Here are shear modulus and transverse speed of sound for 16 crystals of space group Ama2. None of these are measured. They were calculated with PET-OMat-S in UPET 0.3.1.

| crystal | shear modulus (GPa) | transverse speed of sound (km/s) |
|---|---|---|
| Nb2MnGe | 74 | 2.977 |
| CdAg2SnSe4 | 9 | 1.315 |
| CdAg2SiTe4 | 8 | 1.192 |
| GaInAg2Te4 | 12 | 1.439 |
| ScAl2InN4 | 75 | 4.139 |
| NbV2In | 30 | 1.982 |
| GaCuSiSe4 | 20 | 2.091 |
| CdAg2SnTe2Se2 | 8 | 1.184 |
| NbV2Al | 22 | 1.922 |
| Zn2GeSnAs4 | 29 | 2.376 |
| Al2Ga2SbAs2P | 37 | 2.977 |
| TiZnCu2Se2S2 | 17 | 1.934 |
| ZnIn2S4 | 19 | 2.158 |
| TaW2Mo | 103 | 2.549 |
| Mn2FeGe | 71 | 2.940 |
| CuAgHgGeS4 | 15 | 1.669 |

The transverse speed of sound ranges from 1.184 km/s for CdAg2SnTe2Se2 to 4.139 km/s for ScAl2InN4. Compare transverse speed of sound and shear modulus. In most cases, the crystal with the higher transverse speed of sound also has the higher shear modulus. The tendency does not hold for Al2Ga2SbAs2P and TaW2Mo. The transverse speed of sound is 2.977 km/s for Al2Ga2SbAs2P and 2.549 km/s for TaW2Mo. The shear modulus is 37 GPa for Al2Ga2SbAs2P and 103 GPa for TaW2Mo, so lower for Al2Ga2SbAs2P.